# Bulk modulus, formation energy, transverse speed of sound and mean nearest-neighbour distance of crystals that contain carbon

This table contains calculated values of bulk modulus, formation energy, transverse speed of sound and mean nearest-neighbour distance for 16 crystals that contain carbon. All calculations were done in MACE 0.3.16 using MACE-MPA-0+D3(BJ).

| crystal | structure | bulk modulus (GPa) | formation energy (eV/atom) | transverse speed of sound (km/s) | mean nearest-neighbour distance (Å) |
|---|---|---|---|---|---|
| SiC5N8 | R-3m | 306.33 | 0.792 | 6.45 | 1.45 |
| Si2CO6 | C2 | 94.46 | −2.314 | 4.90 | 1.49 |
| GeC3O8 | C2 | 82.67 | −1.200 | 4.50 | 1.41 |
| AlIn2Si3C3N3 | P31m | 180.36 | −0.402 | 4.42 | 1.88 |
| Al2AsCNO | R-3m | 172.48 | −0.760 | 4.08 | 1.96 |
| SiSn3C4 | P-43m | 172.06 | 0.455 | 3.26 | 2.02 |
| Si2SnCO8 | C2 | 47.01 | −2.081 | 2.97 | 1.57 |
| Si2SnCO8 | Imm2 | 126.52 | −1.921 | 2.77 | 1.58 |
| NbInC2 | P6_3mc | 114.84 | 0.591 | 2.44 | 2.08 |
| Ti2CO6 | C2 | 34.98 | −2.439 | 2.32 | 1.58 |
| La4C4S3O | Cm | 74.38 | −1.333 | 2.07 | 2.16 |
| La4C4SO3 | Cm | 75.49 | −1.741 | 1.94 | 2.02 |
| Zn5TeC2 | P-62m | 60.86 | 0.449 | 1.84 | 2.10 |
| Pb2CO6 | C2 | 75.80 | −1.066 | 1.81 | 1.75 |
| SnCO4 | I-4 | 36.41 | −1.387 | 1.76 | 1.50 |
| BaCSIN | P2_1/m | 27.74 | −1.083 | 1.63 | 2.09 |

The highest bulk modulus in the table is that of SiC5N8, 306.33 GPa, and the lowest is that of BaCSIN, 27.74 GPa. Crystals with a higher bulk modulus mostly also have a higher transverse speed of sound. The trend is broken by Pb2CO6 and Si2SnCO8 (C2). With 75.80 GPa, Pb2CO6 has a higher bulk modulus than Si2SnCO8 (C2) with 47.01 GPa, but the transverse speed of sound of Pb2CO6 (1.81 km/s) is lower than that of Si2SnCO8 (C2) (2.97 km/s). Al2AsCNO and Si2CO6 also deviate from the trend: Al2AsCNO has the higher bulk modulus (172.48 GPa against 94.46 GPa), but its transverse speed of sound is lower (4.08 km/s against 4.90 km/s). The mean bulk modulus is 171.73 GPa for the 4 crystals that contain nitrogen and 82.96 GPa for all other crystals in the table.